### Table of band gap and formation energy for crystals of space group R3m that contain oxygen

For 16 crystals of space group R3m that contain oxygen we calculated the band gap and formation energy with PBEsol in ABINIT, and the results are gathered in the table below. The mean atomic mass is included for reference and is fixed by the formula, not by any calculation. As is common for PBEsol, the calculated band gaps are usually below the measured ones.

| crystal | band gap (eV) | formation energy (eV/atom) | mean atomic mass (u) |
|---|---|---|---|
| BaTiO3 | 2.33 | -3.22 | 46.64 |
| MgZnAl3GaO8 | 3.94 | -2.67 | 26.31 |
| KNbO3 | 2.14 | -2.61 | 36.00 |
| PbTiO3 | 2.16 | -2.39 | 60.61 |
| TiSnPb2O6 | 2.64 | -1.90 | 67.70 |
| Ga2O3 | 1.98 | -1.86 | 37.49 |
| AlBiO3 | 0.73 | -1.71 | 56.79 |
| MgZnCd2O4 | 0.29 | -1.49 | 47.31 |
| GaInO3 | 0.41 | -1.46 | 46.51 |
| Zn4SnO5 | 0.00 | -1.33 | 46.02 |
| MgSO | 0.00 | -1.26 | 24.12 |
| Mg2SeSO2 | 0.00 | -1.18 | 31.94 |
| MgSeO | 0.00 | -1.14 | 39.76 |
| ZnCuO2 | 0.00 | -0.92 | 40.23 |
| GaCuSeO | 0.00 | -0.60 | 57.06 |
| InAgSO | 0.00 | -0.59 | 67.69 |

- The formation energy ranges from -3.22 eV/atom for BaTiO3 up to -0.59 eV/atom for InAgSO.
- There is a general tendency for the formation energy to be lower in crystals whose band gap is larger, with some exceptions.
- The tendency does not hold for TiSnPb2O6 and KNbO3. Although the band gap of TiSnPb2O6 is larger (2.64 eV against 2.14 eV), its formation energy is higher than that of KNbO3 (-1.90 eV/atom against -2.61 eV/atom).
- Averaged over the 3 crystals that contain titanium, the formation energy is -2.50 eV/atom, compared with -1.45 eV/atom for the rest.